# Mean nearest-neighbour distance and surface energy in a set of films with (001) faces

Using SevenNet 0.13.0 at the SevenNet-0 level, I obtained the mean nearest-neighbour distance and surface energy for 8 films with (001) faces, as tabulated below.

```
crystal	crystal structure	film	mean nearest-neighbour distance (Å)	surface energy (J/m²)
Mg2ZnO3(001)	Immm	9.1 Å	2.0545	2.0
TiSi2(001)	Fddd	6.4 Å	2.5491	1.3
NiCu5(001)	P2/m	18.7 Å	2.5114	1.2
Si(001)	I4_1/amd	4.6 Å	2.4136	0.8
NiSi(001)	P2_13	4.5 Å	2.2806	0.7
W2MoSiGe5(001)	C2	20.2 Å	2.5898	0.7
Cd(001)	fcc	9.0 Å	3.1695	0.4
InTe(001)	rock salt	12.6 Å	3.0087	0.1
```

At the upper end of the surface energy values lies Mg2ZnO3(001) with 2.0 J/m². At the lower end lies InTe(001) with 0.1 J/m². Crystals with a higher surface energy tend to have a smaller mean nearest-neighbour distance. An exception is found for TiSi2(001) and NiSi(001): the surface energy of TiSi2(001) is higher (1.3 J/m² against 0.7 J/m²), yet its mean nearest-neighbour distance is larger (2.5491 Å against 2.2806 Å).